## Table of band gap and effective electron mass for crystals that contain germanium

The workflow computed band gap and effective electron mass for 9 crystals that contain germanium. It used revPBE as the method and SIESTA as the program. The results are collected in the following table.

```
crystal,band gap (eV),electron mass (mₑ)
ZrGeO4 (I4_1/a),3.51,0.766
SiGeO4 (Cc),4.06,0.756
GeO2 (P6_222),2.64,0.499
Si3GeO8 (P2/m),3.02,0.435
LaTaGe2O8 (I-4m2),2.74,0.417
CdSi2GeO7 (C2),2.54,0.358
ZrGeO4 (Cmmm),1.05,0.319
Li2WGeO6 (P4/m),1.07,0.305
In2Ge2O7 (C2/m),1.41,0.206
```

The band gap ranges from 1.05 eV for ZrGeO4 (Cmmm) to 4.06 eV for SiGeO4. Crystals with a larger band gap mostly have a larger effective electron mass as well. In2Ge2O7 and ZrGeO4 (Cmmm) are an example of an exception. Although the band gap of In2Ge2O7 is larger, at 1.41 eV against 1.05 eV, its effective electron mass is smaller, at 0.206 mₑ against 0.319 mₑ.

These calculations do not show whether all of the crystals can be made. Some of them exist only on paper.